Table contents: lattice parameter c, maximum zone-centre phonon frequency without LO shift and isotopically pure lattice thermal conductivity at 300 K of 12 crystals of space group I-42m that contain tellurium, from r2SCAN calculations performed with the unnamed code. Whether each of these crystals can be made is not addressed by calculations of this kind, and some exist only in computation.

\begin{tabular}{lrrr}
\hline
crystal & c (Å) & max. phonon at Γ, no LO shift (cm⁻¹) & lattice thermal conductivity at 300 K, single isotopes (W/(m K)) \\
\hline
TlAgHg2Te4 & 13.140 & 139.4 & 1.0 \\
InAgHg2Te4 & 12.991 & 160.8 & 1.0 \\
Cu3SbTe4 & 12.085 & 172.6 & 6.1 \\
CdAg2SnTe4 & 13.031 & 182.0 & 1.5 \\
CdAg2GeTe4 & 12.758 & 219.8 & 1.2 \\
Cu2HgGeTe4 & 11.987 & 221.3 & 2.7 \\
CdCu2GeTe4 & 11.997 & 222.4 & 5.5 \\
ZnCu2GeTe4 & 11.985 & 222.8 & 10.4 \\
MgAg2SnTe4 & 13.022 & 248.5 & 1.4 \\
MgCu2GeTe4 & 11.967 & 262.5 & 6.7 \\
AlAgHg2Te4 & 12.624 & 294.6 & 0.9 \\
CdAg2SiTe4 & 12.697 & 345.9 & 1.1 \\
\hline
\end{tabular}

The highest isotopically pure lattice thermal conductivity at 300 K is found for ZnCu2GeTe4, the lowest isotopically pure lattice thermal conductivity at 300 K for AlAgHg2Te4. Crystals with a higher isotopically pure lattice thermal conductivity at 300 K tend to have a smaller lattice parameter c. Compared with AlAgHg2Te4, CdAg2SnTe4 has a higher isotopically pure lattice thermal conductivity at 300 K (1.5 W/(m K) against 0.9 W/(m K)), while its lattice parameter c is larger (13.031 Å against 12.624 Å). The 5 crystals that contain copper have a mean isotopically pure lattice thermal conductivity at 300 K of 6.3 W/(m K), against 1.2 W/(m K) for the remainder.